## Young's modulus, maximum zone-centre phonon frequency without LO shift and Poisson's ratio of crystals of space group P4mm that contain germanium

The 8 crystals of space group P4mm that contain germanium in the following table were each treated with PBEsol in VASP, and the table shows the calculated Young's modulus, maximum zone-centre phonon frequency without LO shift and Poisson's ratio.

| crystal | Young's modulus (GPa) | max. phonon at Γ, no LO shift (cm⁻¹) | Poisson's ratio |
|---|---|---|---|
| KNaAl2Ge2 | 28.4 | 321 | 0.334 |
| CdCoNiGe | 154.0 | 249 | 0.332 |
| W2Si3Ge | 433.2 | 437 | 0.174 |
| IrRuSiGe | 170.2 | 396 | 0.383 |
| NiPtSiGe | 158.6 | 305 | 0.350 |
| Ta2Si3Ge | 335.8 | 346 | 0.197 |
| Mo2Si3Ge | 413.1 | 425 | 0.169 |
| Pt2SiGe | 185.4 | 335 | 0.331 |

The highest maximum zone-centre phonon frequency without LO shift here is that of W2Si3Ge, 437 cm⁻¹, and the lowest is found for CdCoNiGe, 249 cm⁻¹. The Young's modulus and the maximum zone-centre phonon frequency without LO shift broadly move together. A crystal with a higher Young's modulus will usually have a higher maximum zone-centre phonon frequency without LO shift, though not always. Compare CdCoNiGe with KNaAl2Ge2: CdCoNiGe has the higher Young's modulus (154.0 GPa against 28.4 GPa) but the lower maximum zone-centre phonon frequency without LO shift (249 cm⁻¹ against 321 cm⁻¹).